## Calculated maximum atomic spin moments in crystals that contain gadolinium

Calculations with HSEsol in VASP 6.6.1 gave maximum atomic spin moments for 8 crystals that contain gadolinium. The table collects the results. The structures used here come from an earlier relaxation with PBEsol. Unlike the other columns, the mean atomic mass follows directly from the formula.

```
crystal    structure  max. spin moment of an atom (μB)  mean atomic mass (u)
Gd2O3          P-3m1                              6.85                 72.50
GdScO3          P3m1                              6.84                 50.04
GdZn       CsCl type                              7.09                111.31
Gd2O3          P-4m2                              6.85                 72.50
GdS      zinc blende                              6.96                 94.66
GdLuO3          P3m1                              6.85                 76.04
GdN      zinc blende                              6.87                 85.63
GdO      zinc blende                              6.96                 86.62
```

In most pairs of crystals, the one with the larger maximum atomic spin moment also has the higher mean atomic mass. The maximum atomic spin moment is largest for GdZn (7.09 μB). It is smallest for GdScO3 (6.84 μB).